**Calculated transverse speed of sound, shear modulus and minimum optical phonon frequency of crystals of space group I-42m**

In UPET 0.3.1, with PET-MAD-S 1.6, the transverse speed of sound, shear modulus and minimum optical phonon frequency were calculated for 15 crystals of space group I-42m, and the table reports the results. From the formula alone follows the mean atomic mass, which is therefore not a calculated quantity.

```
crystal,transverse speed of sound (km/s),mean atomic mass (u),shear modulus (GPa),min. optical phonon at Γ (cm⁻¹)
LiMg2GaS4,2.920,32,20.90,124
GaCd2CuS4,2.192,61,22.23,61
Mg2ZnCdS4,2.610,44,22.33,82
TiZnCu2Se4,1.859,70,18.18,63
Be2AlCuS4,3.974,30,47.40,118
CdAg2SiS4,1.930,61,16.80,35
YAlIn2N4,3.004,50,51.17,138
BeAg2SnSe4,1.860,82,19.33,47
KMg2GaS4,2.558,36,16.59,98
Be2InCuS4,3.241,41,40.35,106
TiTl2CdTe4,1.280,135,11.20,12
Be2GaCuS4,3.682,35,47.82,118
Cu2HgPbTe4,1.275,131,11.24,37
Cu2AgSbS4,2.135,61,22.00,46
LiCu2SbS4,2.431,48,23.42,77
```

At 3.974 km/s, the transverse speed of sound of Be2AlCuS4 is the highest in the set. That of Cu2HgPbTe4, 1.275 km/s, is the lowest. Crystals with a higher mean atomic mass mostly have a lower transverse speed of sound.

With a mean atomic mass of 50 u, YAlIn2N4 exceeds KMg2GaS4 (36 u) in this respect, yet the transverse speed of sound of YAlIn2N4, 3.004 km/s, is higher than that of KMg2GaS4, 2.558 km/s. Along the series Be2AlCuS4 3.974 km/s, Be2GaCuS4 3.682 km/s, Be2InCuS4 3.241 km/s, where one element moves down its group, the transverse speed of sound falls at each step. The 4 crystals that contain beryllium have a mean transverse speed of sound of 3.189 km/s, the others one of 2.199 km/s.